Calculated electron affinity and band gap of films with (11-20) faces

For 14 films with (11-20) faces, the electron affinity and band gap were calculated with LDA, using VASP 6.6.1, and are collected in the table. Before these calculations, the structures were relaxed with PBE.

| crystal | crystal structure | film | electron affinity (eV) | band gap (eV) |
|---|---|---|---|---|
| TiSi3C4(11-20) | P3m1 | 7.8 Å | 4.2 | 0.7 |
| GaIn2SbAs2(11-20) | P3m1 | 6.6 Å | 4.7 | 0.3 |
| MgBe3O4(11-20) | P3m1 | 7.2 Å | 2.4 | 3.9 |
| MgZnO2(11-20) | P3m1 | 9.9 Å | 4.1 | 2.0 |
| BeSnAs2(11-20) | R3m | 8.0 Å | 4.8 | 0.3 |
| Sr2H3I(11-20) | P-3m1 | 6.4 Å | 1.7 | 2.4 |
| Si(11-20) | R-3 | 11.8 Å, H-capped | 4.1 | 0.6 |
| Al2CS(11-20) | P3m1 | 3.5 Å | 3.8 | 1.7 |
| Pb2SeS(11-20) | R-3m | 8.6 Å | 3.8 | 1.2 |
| ZnHgSe2(11-20) | P3m1 | 6.3 Å | 4.6 | 1.4 |
| AlBAs2(11-20) | R3m | 16.7 Å | 4.6 | 0.2 |
| B2PN(11-20) | R3m | 5.8 Å | 4.5 | 1.1 |
| LiBC(11-20) | P6_3/mmc | 5.5 Å | 3.7 | 0.8 |
| MgCdTe2(11-20) | R3m | 9.3 Å | 4.1 | 1.7 |

Crystals with a larger electron affinity mostly have a smaller band gap. One exception is given by ZnHgSe2(11-20) and Si(11-20), with values of electron affinity of 4.6 eV and 4.1 eV and values of band gap of 1.4 eV and 0.6 eV. Here the crystal with the larger electron affinity, ZnHgSe2(11-20), has the larger band gap. Against the tendency as well, a band gap of 2.0 eV is computed for MgZnO2(11-20), which is larger than the 0.8 eV of LiBC(11-20), although the electron affinity of MgZnO2(11-20) (4.1 eV) is larger than that of LiBC(11-20) (3.7 eV). A mean electron affinity of 4.7 eV is found for the 3 crystals that contain arsenic. For the others, the mean is 3.7 eV. The electron affinity is largest for BeSnAs2(11-20) and smallest for Sr2H3I(11-20), with values of 4.8 eV and 1.7 eV respectively.